## Table of surface energy and mean nearest-neighbour distance for films with (10-11) faces

This table holds 11 films with (10-11) faces. Each row gives the surface energy and mean nearest-neighbour distance, calculated with MEAM in LAMMPS.

| crystal | crystal structure | film | surface energy (J/m²) | mean nearest-neighbour distance (Å) |
|---|---|---|---|---|
| AlCo(10-11) | R-3m | 7.0 Å | 1.3 | 2.38 |
| Ni4Pd(10-11) | R-3m | 6.6 Å | 1.8 | 2.46 |
| Ni2Cu3(10-11) | R-3m | 6.5 Å | 1.6 | 2.47 |
| Cu4Pt(10-11) | R-3m | 6.8 Å | 1.4 | 2.50 |
| CuPt(10-11) | R-3m | 4.6 Å | 1.7 | 2.52 |
| NiPd(10-11) | R-3m | 7.0 Å | 1.5 | 2.52 |
| Rh(10-11) | hcp | 12.3 Å | 2.7 | 2.68 |
| MgAl4(10-11) | R-3m | 5.0 Å | 0.8 | 2.80 |
| Al(10-11) | hcp | 10.9 Å | 0.7 | 2.82 |
| Ti(10-11) | hcp | 11.0 Å | 2.4 | 2.85 |
| Zr(10-11) | hcp | 19.7 Å | 2.4 | 3.13 |

We find no clear link between the mean nearest-neighbour distance and the surface energy in these crystals. Al(10-11) shows the lowest surface energy, 0.7 J/m². Rh(10-11) shows the highest, 2.7 J/m².